## Survey of minimum direct gap, effective electron mass, density and volume per atom in crystals of three elements

This table collects the minimum direct gap, effective electron mass, density and volume per atom of 19 crystals of three elements. The values come from LDA calculations carried out in VASP 6.6.1.

```
crystal          structure  minimum direct gap (eV)  electron mass (mₑ)  density (g/cm³)  volume per atom (Å³)
YAl5N6              P4/mmm                    0.357                0.12            4.516                  9.43
ZrGeO4               P-4m2                    1.159                0.27            6.143                 10.27
CaTiO3    cubic perovskite                    2.236                0.50            4.074                 11.08
SiSnC3                 R3m                    0.334                0.21            5.276                 11.51
CaSiN2               I-42d                    4.134                1.35            3.438                 11.61
ScInN2            I4_1/amd                    1.932                0.33            6.701                 11.63
Sr3P2O8               R-3m                    5.883                0.45            4.742                 12.20
LuTaO4              Cmc2_1                    3.707                1.66            9.186                 12.65
ZrPtGe        half-Heusler                    1.870                1.11           10.496                 18.93
LiGe3P3             Pmc2_1                    1.007                0.38            3.917                 19.25
CdZnS2                P3m1                    1.218                0.14            4.722                 21.27
CsBiO2                P4mm                    1.844                2.54            7.243                 21.43
SnSiO4               P-3m1                    1.876                0.47            2.703                 21.58
CuInS2                R-3m                    1.171                0.35            4.606                 21.86
K2SeO               P6_3mc                    0.764                0.68            3.159                 22.76
Al3InAs4             P-43m                    1.359                0.27            4.356                 23.61
Zn5Te4S                R3m                    0.455                0.12            5.693                 25.36
La2I3Br3              Amm2                    1.724                1.01            5.795                 32.17
LiLaI4              Pmc2_1                    2.171                1.66            5.059                 35.75
```

The minimum direct gap and the effective electron mass broadly increase together across the table. An exception is Sr3P2O8. With a larger minimum direct gap than CsBiO2 (5.883 eV and 1.844 eV), it has the smaller effective electron mass (0.45 mₑ and 2.54 mₑ). At the two ends of the range in minimum direct gap stand Sr3P2O8, with 5.883 eV, and SiSnC3, with 0.334 eV.